## Band gap and formation energy of crystals of space group P2_1/c

Calculated values (PBEsol, the unnamed code) of the band gap and formation energy for 8 crystals of space group P2_1/c follow.

| crystal | band gap (eV) | formation energy (eV/atom) |
|---|---|---|
| PdPtTe4 | 0.000 | -0.3070 |
| TiSe2 | 0.000 | -0.9929 |
| HfSe2 | 0.382 | -1.2127 |
| ZrS2 | 0.485 | -1.5830 |
| Ca2SnO4 | 2.535 | -2.4074 |
| Ca2GeO4 | 3.979 | -2.6112 |
| Ca2SiO4 | 4.804 | -3.1388 |
| ZrTiO4 | 2.184 | -3.2613 |

Where the band gap is larger, the formation energy is mostly lower. An exception: Ca2GeO4, with band gap 3.979 eV, has a formation energy of -2.6112 eV/atom, while ZrTiO4, with band gap 2.184 eV, has -3.2613 eV/atom. So Ca2GeO4 has the larger band gap, but its formation energy is higher. Averaged over the 4 crystals that contain oxygen, the formation energy is -2.8547 eV/atom. For the remaining crystals it is -1.0239 eV/atom.